## Computed substitution energy and distance to the site's neighbours of selected point defects in crystals that contain oxygen

Listed below are the substitution energy and distance to the site's neighbours of 9 point defects in crystals that contain oxygen. All values were obtained from PBEsol calculations in VASP.

| crystal | crystal structure | defect | substitution energy (eV) | mean distance to neighbours (Å) |
|---|---|---|---|---|
| MgNb2O6 | P-42_1m | W-doped, cell of 36 atoms | 2.732 | 1.95 |
| ScAlIn2O6 | R3 | Pb-doped, cell of 40 atoms | 7.449 | 2.31 |
| ZrHf2SnO8 | Pmmm | Nb-doped, cell of 24 atoms | 3.423 | 2.04 |
| ZrO2 | rutile | Y-doped, cell of 24 atoms | 2.374 | 2.23 |
| HfWO4 | Cmmm | Ta-doped, cell of 24 atoms | -3.195 | 2.03 |
| SiGeO4 | C222_1 | Ga-doped, cell of 24 atoms | 2.159 | 1.82 |
| RhIr3O8 | Cmmm | In-doped, cell of 24 atoms | -0.995 | 2.09 |
| Mg4ZnO5 | Immm | In-doped, cell of 50 atoms | 2.321 | 2.21 |
| LaCrO3 | R-3c | Ba-doped, cell of 40 atoms | 1.931 | 2.74 |

The substitution energy and the distance to the site's neighbours show no systematic relation here.